This table gives the minimum direct gaps of 12 crystals that contain titanium, as obtained from PBEsol calculations carried out in PySCF. We did not relax the structures again. They had already been relaxed with PBE. The mean atomic mass in the table is not a result of the calculations. It follows directly from the chemical formula.

```
crystal           structure  minimum direct gap (eV)  mean atomic mass (u)
TiO2               P4_2/mnm                    1.733                 26.62
BaTiO3     cubic perovskite                    1.823                 46.64
HfTi3O8                Cmmm                    1.950                 37.51
Sr2ZrTiO6            P4/mmm                    2.074                 41.03
ZrTiPb2O6            P4/mmm                    2.160                 64.95
HfTiPb2O6            P4/mmm                    2.195                 73.68
Sr2TiSnO6            P4/mmm                    2.264                 43.78
BaTiO3                 P4mm                    2.300                 46.64
Ba2ZrTiO6              P4mm                    2.310                 50.97
HfTiSi2O8             I-4m2                    2.555                 34.21
ZrTiO4             P2_12_12                    2.596                 33.85
TiO2                 P6_222                    3.323                 26.62
```

At the two ends of the range in minimum direct gap are TiO2 (P6_222), with 3.323 eV, and TiO2 (P4_2/mnm), with 1.733 eV. We find no clear connection between the mean atomic mass and the minimum direct gap for these crystals.